Table: electron affinity and ionisation energy for single layers

What follows are 12 single layers with their electron affinity and ionisation energy. Every value comes from our own rSCAN calculations in VASP. Keep in mind that the geometries were taken from an r2SCAN relaxation done beforehand.

```
crystal,electron affinity (eV),ionisation energy (eV)
ZrSn2Se5S,5.671,6.374
BiSbBr2O2,4.957,7.057
ScTeCl,4.971,7.279
GaTeCl,4.235,6.931
GaIn5Te6,3.937,5.633
BiTeCl,4.206,6.340
ZrSn2Se6,5.678,6.289
Bi2Sb4Se9,5.027,5.779
Bi2Sb4Te9,4.414,5.319
BiBrO,4.821,7.648
SbBrO,5.071,7.090
ZrSn2S6,5.722,7.045
```

We see no clear connection between the electron affinity and the ionisation energy in these crystals. Although ScTeCl and Bi2Sb4Se9 are close in electron affinity (4.971 eV and 5.027 eV), they are well apart in ionisation energy (7.279 eV and 5.779 eV). The mean electron affinity is 5.690 eV among the 3 crystals that contain zirconium and 4.627 eV among the rest.